Each row is one of 7 crystals that contain silver. The columns give band gap and effective electron mass. Every value was calculated with PBE, using Quantum ESPRESSO. The structures were relaxed beforehand with r2SCAN.

```
crystal	structure	band gap (eV)	electron mass (mₑ)
Cs2InAgF6	Fm-3m	2.1	0.436
ScAgO2	R-3m	2.2	0.581
LaScAg2O4	P2/m	2.5	0.677
RbAgCl2	P-3m1	2.6	0.369
CsAgCl2	P-3m1	2.6	0.359
KAgCl2	P-3m1	2.6	0.387
LaAgO2	R-3m	3.0	0.747
```

The largest band gap belongs to LaAgO2, at 3.0 eV. The smallest belongs to Cs2InAgF6, at 2.1 eV. There is no clear pattern between the effective electron mass and the band gap in this data.